Here are 18 crystals of space group R3. The columns show band gap on the k-point mesh and maximum atomic spin moment. These are calculated values. The method is r2SCAN, and the program is VASP 6.6.1. These calculations used fixed structures. They had been relaxed earlier with PBE+U. Zero stands for any gap under 0.1 eV. The mean atomic mass is not a calculated result. It follows from the formula.

| crystal | gap on the k-point mesh (eV) | mean atomic mass (u) | max. spin moment of an atom (μB) |
|---|---|---|---|
| Li4VAg3O6 | 0.79 | 36 | 0.00 |
| VPt3O4F3 | 1.27 | 69 | 0.00 |
| AlCo3B6O15 | 2.16 | 20 | 0.00 |
| AlNi3B6O15 | 0.61 | 20 | 1.07 |
| VNiBi2O6 | 0.00 | 62 | 1.65 |
| V4B6O15 | 0.87 | 20 | 1.83 |
| Ti2VCuO6 | 0.00 | 31 | 1.92 |
| MgCrBi2O6 | 0.00 | 59 | 2.54 |
| Co2RhSbO6 | 0.85 | 44 | 2.65 |
| CrRh2BiO6 | 0.76 | 56 | 2.87 |
| CrAl3O6 | 3.39 | 23 | 2.88 |
| Cr2InSbO6 | 1.11 | 44 | 2.91 |
| K2MnSi3O9 | 2.31 | 24 | 2.93 |
| Ti2CrNiO6 | 0.00 | 30 | 3.19 |
| ScFe2BiO6 | 1.78 | 46 | 4.01 |
| VFe3O6 | 0.40 | 31 | 4.01 |
| GaFe2AsO6 | 0.98 | 35 | 4.04 |
| YMn2SbO6 | 1.55 | 42 | 4.51 |

Split the table into two groups. The 3 crystals that contain aluminium have a mean band gap on the k-point mesh of 2.05 eV. The rest average 0.84 eV. The band gap on the k-point mesh and the mean atomic mass show no clear relation in this table.